We calculated the volume per atom and maximum atomic spin moment for 8 crystals of three elements and collected the results in the table below. The method was r2SCAN, and the program was VASP.

| crystal | structure | volume per atom (Å³) | max. spin moment of an atom (μB) |
|---|---|---|---|
| SrMnSn2 | I4/mmm | 29.0 | 4.095 |
| MgFe3O4 | Pm-3m | 9.7 | 3.666 |
| InFe6Si | R-3m | 12.6 | 2.674 |
| Nb3VO8 | Immm | 11.5 | 2.170 |
| In2NiO4 | spinel | 12.7 | 1.650 |
| NiSnO3 | R3c | 11.0 | 1.623 |
| TiSnH6 | Fm-3m | 13.0 | 1.468 |
| SrVAs2 | P2_1/c | 27.5 | 1.367 |

We looked for a trend between the volume per atom and the maximum atomic spin moment and did not find one in this table. Of all the crystals, SrMnSn2 had the largest volume per atom (29.0 Å³), while MgFe3O4 had the smallest (9.7 Å³).